This table gives 10 crystals of three elements and their formation energy, volume per atom and density. All values come from LDA calculations run in the unnamed plane-wave code.

```
crystal,structure,formation energy (eV/atom),volume per atom (Å³),density (g/cm³)
Co3Ni4Si4,P3m1,-0.5263,10.7,7.37
W2MoSn6,C222,0.3057,18.7,11.58
Hf2Ta3N5,Amm2,-1.5877,10.8,14.92
WP2O6,Cmce,-2.0448,13.4,4.71
CoAuSn8,C222,-0.1287,22.5,8.88
In5Sb4As,P4/mmm,0.0975,24.4,7.72
CaZn3O4,C2/m,-1.9915,10.2,6.12
Mg4P2Se,P4/mmm,-0.5369,20.6,2.74
TaVSi4,C222,-0.5519,13.2,7.23
ZnAl2O4,spinel,-2.9903,9.2,4.75
```

Crystals with a higher formation energy mostly have a larger volume per atom as well. The tendency does not hold for Co3Ni4Si4 and WP2O6. The formation energy of Co3Ni4Si4 is higher: -0.5263 eV/atom against -2.0448 eV/atom. But its volume per atom is smaller: 10.7 Å³ against 13.4 Å³.

The formation energy of W2MoSn6, 0.3057 eV/atom, is higher than the -0.1287 eV/atom of CoAuSn8. Even so, the volume per atom of W2MoSn6 is smaller, at 18.7 Å³ compared with 22.5 Å³ for CoAuSn8. This is also an exception. Averaged over the 3 crystals that contain oxygen, the formation energy is -2.3422 eV/atom. Averaged over the others, it is -0.4183 eV/atom.